**Volume per atom and density for crystals of space group P-6m2: calculated values**

The table below gives the volume per atom and density of 16 crystals of space group P-6m2, as calculated with PBEsol in VASP. Unlike the other columns, the mean atomic mass follows from the formula and not from the calculations.

\begin{tabular}{lrrr}
\hline
crystal & volume per atom (Å³) & mean atomic mass (u) & density (g/cm³) \\
\hline
Na & 36.35 & 23 & 1.1 \\
K3NaS2 & 26.04 & 34 & 2.2 \\
TiSi & 14.65 & 38 & 4.3 \\
Ti3Al & 16.57 & 43 & 4.3 \\
SrAlSi & 24.15 & 48 & 3.3 \\
Zn2AsP3 & 16.08 & 50 & 5.1 \\
SiGe & 21.25 & 50 & 3.9 \\
ZrS2 & 18.08 & 52 & 4.8 \\
Ti3Se & 16.91 & 56 & 5.5 \\
Ga2SbP3 & 17.95 & 59 & 5.5 \\
BaAlSi & 27.04 & 64 & 3.9 \\
LaGaNi4 & 14.42 & 74 & 8.5 \\
Sr2ZnAs2 & 26.92 & 78 & 4.8 \\
Cs2TlF3 & 25.95 & 88 & 5.6 \\
CaAuSi & 20.59 & 88 & 7.1 \\
La2Ni2I & 24.88 & 104 & 7.0 \\
\hline
\end{tabular}

Where the mean atomic mass is higher, the density is mostly higher too. An exception is seen with BaAlSi and Zn2AsP3: BaAlSi has the higher mean atomic mass (64 u against 50 u), yet its density (3.9 g/cm³) is lower than that of Zn2AsP3 (5.1 g/cm³). The lower density of BaAlSi compared with Zn2AsP3 is explained by the volume per atom, which is 27.04 Å³ for BaAlSi and 16.08 Å³ for Zn2AsP3. Since density is mean atomic mass over volume per atom, this more than makes up for the heavier atoms of BaAlSi.